**Calculated net spin moment per atom and surface energy of films with (110) faces that contain zinc**

Calculations with PBE in Quantum ESPRESSO gave the net spin moment per atom and surface energy listed here for 6 films with (110) faces that contain zinc.

| crystal | crystal structure | film | net moment per atom (μB) | surface energy (J/m²) |
|---|---|---|---|---|
| Mn2ZnNi(110) | P4/mmm | 8.3 Å | 2.02 | 1.5 |
| Mn2ZnAl(110) | P4/mmm | 3.9 Å | 1.78 | 1.7 |
| MnZn(110) | CsCl type | 12.7 Å | 1.59 | 1.5 |
| Mn3Zn2Al(110) | P4/mmm | 5.8 Å | 1.57 | 1.6 |
| MnZn2Cu(110) | P4/mmm | 5.8 Å | 0.82 | 1.4 |
| Zn2CoAu(110) | P4/mmm | 6.6 Å | 0.26 | 1.1 |

Mn2ZnNi(110) has the largest net spin moment per atom, 2.02 μB, while Zn2CoAu(110) has the smallest, 0.26 μB. Across the table, the net spin moment per atom tends to be larger in crystals whose surface energy is higher. Mn3Zn2Al(110) and Mn2ZnNi(110) go against this tendency. The surface energy of Mn3Zn2Al(110) is higher (1.6 J/m² against 1.5 J/m²), yet its net spin moment per atom is smaller: 1.57 μB against 2.02 μB.